Table of films with (001) faces with their mean nearest-neighbour distance and surface energy

The table below lists the mean nearest-neighbour distance and surface energy of 8 films with (001) faces, all calculated with PET-OMAD-S in UPET.

```
crystal       crystal structure    film  mean nearest-neighbour distance (Å)  surface energy (J/m²)
NbW2Si6(001)               Fmmm   6.8 Å                               2.5743                   2.28
LaNbO4(001)              I4_1/a  11.5 Å                               1.9542                   0.36
ZrHfN2(001)            I4_1/amd   4.5 Å                               2.1844                   1.47
K3SbS4(001)               I-43m  11.5 Å                               2.6412                   0.23
TiSi(001)                  Pnma   7.5 Å                               2.4475                   2.49
TiAl2(001)             I4_1/amd  12.2 Å                               2.7120                   1.69
ZrTe(001)                  Pnma  14.0 Å                               2.8556                   1.09
MgO(001)              rock salt   4.3 Å                               2.1094                   0.99
```

There's no clear trend linking the mean nearest-neighbour distance to the surface energy among these crystals.